# Crystals that contain selenium: mean nearest-neighbour distance and density

What follows are calculated mean nearest-neighbour distance and density for 8 crystals that contain selenium. I did the calculations in the unnamed code at the PBE+D3(BJ) level. Keep in mind that the mean atomic mass is not a computed result. It is fixed by the composition.

| crystal | mean nearest-neighbour distance (Å) | density (g/cm³) | mean atomic mass (u) |
|---|---|---|---|
| Hf2Se3S (P-3m1) | 2.6175 | 7.307 | 104.3 |
| Bi2As2Te3Se3 (Cm) | 2.7080 | 7.010 | 118.8 |
| ZrHf4Se8S2 (P3m1) | 2.6468 | 6.998 | 100.1 |
| WSnSe2S2 (P3m1) | 2.5517 | 6.945 | 87.4 |
| Hf5Se3S7 (P3m1) | 2.5748 | 6.685 | 90.3 |
| Ga3Ag3TeSe5 (Cm) | 2.4653 | 5.973 | 87.9 |
| GaInSe2 (P3m1) | 2.5709 | 5.309 | 85.6 |
| Ge2SnSe3S3 (P31m) | 2.5088 | 5.003 | 66.3 |

The spread in mean nearest-neighbour distance is set by Bi2As2Te3Se3, at 2.7080 Å, and Ga3Ag3TeSe5, at 2.4653 Å. Where the mean nearest-neighbour distance is larger, the mean atomic mass is mostly higher as well. GaInSe2 and Ga3Ag3TeSe5 don't fit the trend. Although GaInSe2 has the larger mean nearest-neighbour distance (2.5709 Å versus 2.4653 Å), its mean atomic mass is lower: 85.6 u against 87.9 u.